# Minimum direct gap and electron affinity of films that contain lithium from calculation

The following table reports calculated minimum direct gap and electron affinity for 16 films that contain lithium, obtained with HSE06@PBE in GPAW. The structures entering the calculations were taken from an earlier relaxation with PBE.

| crystal | crystal structure | film | minimum direct gap (eV) | electron affinity (eV) |
|---|---|---|---|---|
| LiBO2(110) | I-42d | 6.0 Å | 7.3 | 0.9 |
| Li2O(111) | antifluorite | 21.4 Å | 4.3 | 0.9 |
| Li3LaSeC(11-20) | P3m1 | 10.1 Å | 1.8 | 1.7 |
| CaLiAs(10-10) | P-62m | 18.6 Å | 1.5 | 1.9 |
| LiI(110) | rock salt | 10.6 Å | 4.5 | 1.9 |
| LiAlO2(11-20) | R-3m | 5.7 Å | 5.2 | 2.2 |
| Li2ZrO3(010) | C2/c | 4.5 Å | 3.6 | 2.2 |
| LiNbO2(11-20) | P6_3/mmc | 7.3 Å | 0.9 | 2.3 |
| Na3Li3Sb2(11-20) | P3m1 | 7.6 Å | 1.2 | 2.5 |
| LiNO2(100) | Imm2 | 9.9 Å | 4.7 | 3.1 |
| LiGeBO4(100) | I-4 | 6.8 Å | 5.1 | 3.4 |
| Li2TaNbO6(11-20) | R-3 | 7.8 Å | 4.6 | 3.5 |
| Li2Nb2SO5(10-11) | – | 9 Å, S at the surface | 3.9 | 3.8 |
| LiAgF2(110) | I-42d | 9.2 Å | 3.6 | 4.2 |
| Li2TaSbO6(11-20) | R-3 | 10.4 Å | 4.0 | 4.5 |
| LiNbS3(11-20) | R3c | 9.5 Å | 2.3 | 4.6 |

Across the crystals listed, the electron affinity gives no reliable indication of the minimum direct gap. A mean electron affinity of 3.5 eV is found for the 4 crystals that contain niobium, and one of 2.5 eV for all others.